## Calculated band gap and mean nearest-neighbour distance of films with (010) faces that contain gallium

Using GPAW, the band gap and mean nearest-neighbour distance of 10 films with (010) faces that contain gallium were calculated with PBEsol. The results are set out in the table below.

```
crystal,crystal structure,film,band gap (eV),mean nearest-neighbour distance (Å)
Ga2Se3(010),–,"12 Å, Se at the surface",1.3,2.3789
Al2GaAs3(010),Imm2,18.1 Å,0.9,2.4525
Ga(010),Cmce,19.1 Å,0.0,2.5651
LiGaS2(010),Pna2_1,15.8 Å,2.9,2.2964
GaAgSeS(010),Cc,12.3 Å,1.3,2.3756
GaAgAsBr(010),Cc,8.3 Å,1.1,2.4669
Ca2GaSb(010),Amm2,6.9 Å,0.0,2.9091
AlGa2InS6(010),Cm,7.4 Å,0.7,2.2778
ZnAl2Ga2Pt(010),R3m,6.3 Å,0.0,2.5338
Ga3In2SbAs4(010),Cm,6.3 Å,0.2,2.5100
```

There is a tendency for mean nearest-neighbour distance and band gap to run in opposite directions: a larger mean nearest-neighbour distance generally comes with a smaller band gap. Not every pair fits, however. For Ga2Se3(010) and AlGa2InS6(010) the mean nearest-neighbour distance is 2.3789 Å and 2.2778 Å, and the band gap is 1.3 eV and 0.7 eV, so the larger mean nearest-neighbour distance here goes with the larger band gap. Compare LiGaS2(010) and AlGa2InS6(010). Their mean nearest-neighbour distance is almost equal, at 2.2964 Å and 2.2778 Å, whereas the band gap is 2.9 eV for the one and 0.7 eV for the other. The largest mean nearest-neighbour distance in the table belongs to Ca2GaSb(010), at 2.9091 Å, and the smallest to AlGa2InS6(010), at 2.2778 Å.